All values in the table below are results of calculations with PET-OMAD-S in UPET. They give the shear modulus and minimum optical phonon frequency of 14 crystals of two elements.

| crystal | structure | shear modulus (GPa) | min. optical phonon at Γ (cm⁻¹) |
|---|---|---|---|
| Ni2B | I4/mcm | 102.89 | 150.64 |
| LuH2 | fluorite | 98.32 | 995.36 |
| VW | Fd-3m | 64.48 | 181.87 |
| GaRh | P2_13 | 55.84 | 94.05 |
| Cu3Pd | Cu3Au type | 55.69 | 147.24 |
| LiPd3 | Cu3Au type | 53.33 | 150.58 |
| Ti3Mo4 | C2/m | 50.11 | 122.48 |
| MgCu2 | cubic Laves | 44.20 | 102.72 |
| Ge7C | P3m1 | 42.68 | 47.31 |
| Al4Ag3 | I4/mmm | 33.37 | 58.51 |
| Mg3Bi2 | Pn-3m | 19.68 | -42.03 |
| BaIn2 | P4/nmm | 12.45 | 45.96 |
| La2Bi | I4/mmm | 9.98 | 33.87 |
| Hg3As2 | Pn-3m | 2.62 | -40.31 |

Crystals with a higher minimum optical phonon frequency tend to have a higher shear modulus as well. An exception is LiPd3 compared with GaRh. Although LiPd3 has the higher minimum optical phonon frequency, 150.58 cm⁻¹ against 94.05 cm⁻¹, its shear modulus of 53.33 GPa is lower than the 55.84 GPa of GaRh. The tendency is also violated by La2Bi relative to Mg3Bi2. With 33.87 cm⁻¹, the minimum optical phonon frequency of La2Bi is higher than the -42.03 cm⁻¹ of Mg3Bi2, whereas the shear modulus of La2Bi is lower, at 9.98 GPa against 19.68 GPa. With almost equal minimum optical phonon frequency, at 150.64 cm⁻¹ for Ni2B and 150.58 cm⁻¹ for LiPd3, the two crystals differ distinctly in shear modulus, at 102.89 GPa and 53.33 GPa respectively. The highest shear modulus in the table belongs to Ni2B, with 102.89 GPa, and the lowest to Hg3As2, with 2.62 GPa. The table reports imaginary phonon frequencies with a negative sign. A structure for which such a frequency appears is not stable in the form given.